### Calculation of formation energy, density of states near the Fermi level and density for crystals that contain nickel

For 14 crystals that contain nickel, the formation energy, density of states near the Fermi level and density were calculated with r2SCAN using the unnamed code, and the values are given below. No conclusion can be drawn from such calculations as to whether each of these crystals can be made, and some have been described only on paper.

| crystal | formation energy (eV/atom) | DOS within 0.2 eV of the Fermi level (states/eV per atom) | density (g/cm³) |
|---|---|---|---|
| Ni2Ir3Ru (P3m1) | 0.07 | 1.18 | 16.851 |
| Fe2NiPt5 (I4/mmm) | -0.29 | 0.64 | 16.773 |
| CoNiW2 (Pmmm) | 0.14 | 0.64 | 15.548 |
| NiPbC (half-Heusler) | 1.54 | 0.52 | 9.936 |
| LuNi2B2C (I4/mmm) | -0.58 | 0.47 | 8.675 |
| Ni3Te2 (P2_1/m) | -0.15 | 0.78 | 8.266 |
| Sc2Ni3Ru3C2 (P-4m2) | -0.32 | 0.61 | 7.966 |
| Nb3Ni3Si2GeSn (Pm) | -0.34 | 0.53 | 7.464 |
| CoNiSiGe (Pmc2_1) | -0.29 | 0.30 | 7.312 |
| Al2Ni3Cu (P4/mmm) | -0.46 | 0.50 | 7.112 |
| NiGeC (half-Heusler) | 1.11 | 0.36 | 6.799 |
| Al3Ni2Ru (P-3m1) | -0.69 | 0.50 | 6.739 |
| Al4Ni3Ru (P4/mmm) | -0.72 | 0.34 | 6.580 |
| NiSi (Pmmn) | -0.41 | 0.25 | 6.367 |

Crystals with a higher density tend to have a higher density of states near the Fermi level as well. An exception is found in LuNi2B2C and Nb3Ni3Si2GeSn: the density of LuNi2B2C is higher (8.675 g/cm³ against 7.464 g/cm³), yet its density of states near the Fermi level is lower (0.47 states/eV per atom against 0.53 states/eV per atom). The density is nearly the same for Ni2Ir3Ru (16.851 g/cm³) and Fe2NiPt5 (16.773 g/cm³), but the density of states near the Fermi level differs clearly: 1.18 states/eV per atom against 0.64 states/eV per atom.